The table lists the longitudinal speed of sound and Poisson's ratio of 9 crystals that contain nickel, calculated with PET-OMat-S in UPET. We take the mean atomic mass from the chemical formula. No calculation is needed for it.

| crystal | structure | mean atomic mass (u) | longitudinal speed of sound (km/s) | Poisson's ratio |
|---|---|---|---|---|
| Al3GaFeNi3 | P4mm | 48 | 6.176 | 0.310 |
| Ni5PdC2 | C2 | 53 | 5.590 | 0.359 |
| FeCo2Ni3 | C2/m | 58 | 5.700 | 0.268 |
| Al4NiRu3 | Im-3m | 59 | 6.663 | 0.265 |
| VNi4Mo | Pmmm | 64 | 6.099 | 0.310 |
| Al2Ni5Pt | I4/mmm | 68 | 5.661 | 0.307 |
| Ni2Ru2SiGe3 | Pm | 71 | 5.320 | 0.321 |
| Ni2Pt2Si3Ge | Pm | 83 | 5.034 | 0.321 |
| Ni2Cu3PtIr3 | P31m | 120 | 4.759 | 0.310 |

When we move to crystals whose mean atomic mass is higher, the longitudinal speed of sound mostly becomes lower. VNi4Mo runs against this tendency: its mean atomic mass is higher than that of Ni5PdC2 (64 u against 53 u), yet its longitudinal speed of sound is higher (6.099 km/s against 5.590 km/s). Of all entries, Al4NiRu3 has the highest longitudinal speed of sound, at 6.663 km/s, and Ni2Cu3PtIr3 the lowest longitudinal speed of sound, at 4.759 km/s.